## Calculated elastic constant C44, elastic constant C12, shear modulus and Poisson's ratio for crystals of two elements

Calculated elastic constant C44, elastic constant C12, shear modulus and Poisson's ratio for 8 crystals of two elements (GAM, VASP 6.6.1).

| crystal | structure | C44 (GPa) | C12 (GPa) | shear modulus (GPa) | Poisson's ratio |
|---|---|---|---|---|---|
| CO2 | I-42d | 178.87 | -20.29 | 135.04 | 0.1614 |
| ScP | rock salt | 50.68 | 37.39 | 61.37 | 0.2265 |
| GeO2 | I-42d | 23.12 | -3.54 | 20.49 | 0.2293 |
| TiP | rock salt | 49.49 | 32.72 | 77.87 | 0.2512 |
| VIr | P4/mmm | 193.54 | 61.01 | 142.46 | 0.2669 |
| GaP | rock salt | 27.31 | 45.94 | 31.61 | 0.3088 |
| SnO2 | I-42d | 8.33 | 3.10 | 7.58 | 0.3101 |
| HfIr | P4/mmm | 104.82 | 114.17 | 74.71 | 0.3310 |

The highest shear modulus in the table is that of VIr (142.46 GPa), the lowest that of SnO2 (7.58 GPa). Where the elastic constant C44 is higher, the shear modulus tends to be higher as well. Against the trend, ScP has a shear modulus of 61.37 GPa, lower than the 77.87 GPa of TiP, even though its elastic constant C44 of 50.68 GPa is higher than the 49.49 GPa of TiP.